For 10 crystals of space group F-43m, we worked out the density and volume per atom. The method was PBE, and the program was VASP 6.6.1. The table shows the values. The mean atomic mass follows from the formula alone. It is not a result of the calculations.

```
crystal   mean atomic mass (u)  density (g/cm³)  volume per atom (Å³)
TiAl3                       32             2.51                  21.3
Sb3P5                       65             2.96                  36.5
SiP5                        30             3.35                  15.1
CsAs2                       94             4.36                  35.9
NaTmI4                     117             4.63                  41.8
InB5                        28             4.73                   9.9
Zr2NbTe4                   112             4.79                  39.0
LiIrP4                      54             6.14                  14.6
GeBiO4                      58             7.78                  12.3
HfVO4                       49             7.88                  10.3
```

In most cases, a larger volume per atom goes with a higher mean atomic mass. There may be exceptions. TiAl3 does not fit the trend when compared with GeBiO4. It has the larger volume per atom of the two (21.3 Å³ and 12.3 Å³). However, its mean atomic mass is lower (32 u and 58 u). NaTmI4 has the largest volume per atom in the table, at 41.8 Å³. InB5 has the smallest volume per atom, at 9.9 Å³.